Below are 12 crystals of space group Imm2 with their band gaps, calculated with revPBE using Quantum ESPRESSO 7.5. The geometries used here had been relaxed with PBEsol first. Unlike the other columns, the mean atomic mass needs no calculation. The formula gives it.

\begin{tabular}{lrr}
\hline
crystal & band gap (eV) & mean atomic mass (u) \\
\hline
CoNiCu & 0.000 & 60 \\
ScAlInN3 & 2.023 & 38 \\
In3P2N & 0.000 & 70 \\
AlIn2N3 & 0.625 & 50 \\
Ga3SbAsP & 0.400 & 73 \\
AlIn2P3 & 1.440 & 58 \\
Mg2Zn3O5 & 1.578 & 32 \\
ZnCd2SeS2 & 1.264 & 72 \\
Ga3P2N & 0.431 & 48 \\
Si3Ge & 0.427 & 39 \\
In3SbAsP & 0.000 & 95 \\
AlIn2Sb3 & 0.329 & 104 \\
\hline
\end{tabular}

Ga3SbAsP and ZnCd2SeS2 are almost level in mean atomic mass, at 73 u and 72 u. In band gap they are well apart, at 0.400 eV and 1.264 eV. The band gap mostly goes down as the mean atomic mass goes up. Ga3SbAsP and CoNiCu are an exception. Ga3SbAsP has a higher mean atomic mass than CoNiCu (73 u and 60 u), but a larger band gap (0.400 eV and 0.000 eV). Here is a further case. Si3Ge has a mean atomic mass of 39 u and a band gap of 0.427 eV. AlIn2P3 has a higher mean atomic mass of 58 u, yet its band gap is larger, at 1.440 eV. The mean band gap is 0.243 eV among the 3 crystals that contain antimony and 0.865 eV among the others.